Films with (001) faces that contain cobalt and their calculated mean nearest-neighbour distance and surface energy

The table below lists the mean nearest-neighbour distance and surface energy of 15 films with (001) faces that contain cobalt, calculated with SevenNet-0 in SevenNet 0.13.0.

```
crystal          crystal structure    film  mean nearest-neighbour distance (Å)  surface energy (J/m²)
CoNiSi4(001)                  C2/m   6.4 Å                               2.2665                    1.3
Co(001)                      Fd-3m   5.9 Å                               2.3403                    2.3
CoB(001)                      Pnma   5.8 Å                               1.9256                    2.7
CoIr2(001)                    C2/c   8.6 Å                               2.6062                    2.2
CoGe(001)                    P2_13   9.2 Å                               2.3634                    1.0
CoRh(001)                     C2/m  15.8 Å                               2.4998                    1.8
LiCoAs(001)                 P4/nmm   6.1 Å                               2.4792                    0.3
Co2SiGe(001)                  P2_1   4.5 Å                               2.3283                    1.5
FeCo3(001)                    P2/m   8.1 Å                               2.4131                    2.0
CoCu(001)                     P2/m  22.3 Å                               2.4499                    1.5
CoIrSi2(001)                  P2_1   4.6 Å                               2.3053                    0.8
CoNi2PtSi4(001)             P2_1/m   7.7 Å                               2.3356                    1.0
AlCo(001)                    P2_13  11.4 Å                               2.3752                    2.1
CoWB(001)                     Pnma   9.8 Å                               2.1593                    3.7
CoNiSi2(001)                  P2_1  13.4 Å                               2.3072                    0.9
```

No clear relation between the surface energy and the mean nearest-neighbour distance is apparent in these data. The surface energy ranges from 0.3 J/m² for LiCoAs(001) to 3.7 J/m² for CoWB(001).